The table below lists the outward shift of the neighbours and maximum shift of a host atom of 14 point defects in crystals that contain arsenic, all calculated with r2SCAN in the unnamed plane-wave code.

```
crystal      crystal structure                                                     defect  mean outward shift of neighbours (Å)  max. shift of a host atom (Å)
In2AsP                     R3m         As-on-In antisite (next to 4 As), cell of 32 atoms                                -0.012                            0.0
Ta2AsP                    Imm2                               As vacancy, cell of 35 atoms                                -0.008                            0.1
Al2SbAs                   P3m1          Al-on-As antisite (site 2 of 3), cell of 48 atoms                                 0.065                            0.1
BeCdGe2As4                 I-4                        Ge-on-As antisite, cell of 32 atoms                                -0.006                            0.1
ScAsSe                  I4/mmm                               Sc vacancy, cell of 29 atoms                                 0.018                            0.1
GaInAs2                    R3m                        As-on-In antisite, cell of 28 atoms                                -0.009                            0.1
CdSnAs2                  P-4m2                        As-on-Sn antisite, cell of 32 atoms                                -0.127                            0.1
Al3As2P                   P3m1                Al vacancy (next to 4 As), cell of 23 atoms                                -0.073                            0.1
In3AsP2                   P3m1           In-on-P antisite (site 2 of 2), cell of 24 atoms                                 0.172                            0.2
Ga6AsP5                   P3m1                  P vacancy (site 2 of 5), cell of 35 atoms                                -0.178                            0.3
AgBiAsI                    R3m                         Bi-on-I antisite, cell of 28 atoms                                -0.172                            0.3
In7SbAs6                 I-4m2                 In vacancy (site 4 of 4), cell of 27 atoms                                -0.534                            0.7
Al4Ga2Sb5As               P3m1                 Sb vacancy (site 2 of 5), cell of 35 atoms                                -0.375                            0.8
In6SbAsP4                 C222  In vacancy (next to 1 As, 2 P and 1 Sb), cell of 23 atoms                                -0.639                            2.2
```

The In-on-P antisite in In3AsP2 has the largest outward shift of the neighbours in the table, 0.172 Å, while the In vacancy in In6SbAsP4 has the smallest, -0.639 Å. Sort the crystals by maximum shift of a host atom, and their outward shifts of the neighbours mostly run the other way. The trend does not hold for the In-on-P antisite in In3AsP2 and the As-on-In antisite in In2AsP. The maximum shift of a host atom of the In-on-P antisite in In3AsP2 (0.2 Å) exceeds that of the As-on-In antisite in In2AsP (0.0 Å), while the outward shift of the neighbours of the In-on-P antisite in In3AsP2 (0.172 Å) is larger than the -0.012 Å of the As-on-In antisite in In2AsP.